**Table of maximum atomic spin moment, change in volume per atom and gap between filled and empty levels for iron-doped crystals**

Each of the 8 iron-doped crystals in the table has its maximum atomic spin moment, change in volume per atom and gap between filled and empty levels listed, as calculated with r2SCAN+rVV10 in the unnamed plane-wave code.

| crystal | crystal structure | defect | max. spin moment of an atom (μB) | change in volume (%) | gap between filled and empty levels (eV) |
|---|---|---|---|---|---|
| InSe | R3m | Fe-doped, cell of 28 atoms | 3.424 | −4.33 | 0.00 |
| Ta2O5 | Cmmm | Fe-doped, cell of 28 atoms | 2.169 | −3.08 | 0.59 |
| Bi2SeO2 | I4/mmm | Fe-doped, cell of 25 atoms | 3.849 | −2.04 | 0.47 |
| WS2 | P6_3/mmc | Fe-doped, cell of 24 atoms | 2.577 | −0.25 | 0.00 |
| Mo4Te4Se3S | P3m1 | Fe-doped, cell of 48 atoms | 2.602 | −0.20 | 0.00 |
| WMoSe4 | P-6m2 | Fe-doped, cell of 24 atoms | 2.552 | −0.15 | 0.00 |
| SiS2 | Ibam | Fe-doped, cell of 48 atoms | 3.164 | −0.01 | 0.50 |
| LiNbO3 | R3c | Fe-doped, cell of 40 atoms | 3.523 | 0.66 | 0.00 |

The change in volume per atom ranges from −4.33 % for Fe-doped InSe up to 0.66 % for Fe-doped LiNbO3. We see no clear relation between the gap between filled and empty levels and the change in volume per atom here. Of the crystals in the table, 3 contain sulfur. Their mean change in volume per atom is −0.15 %, and that of the others is −1.79 %.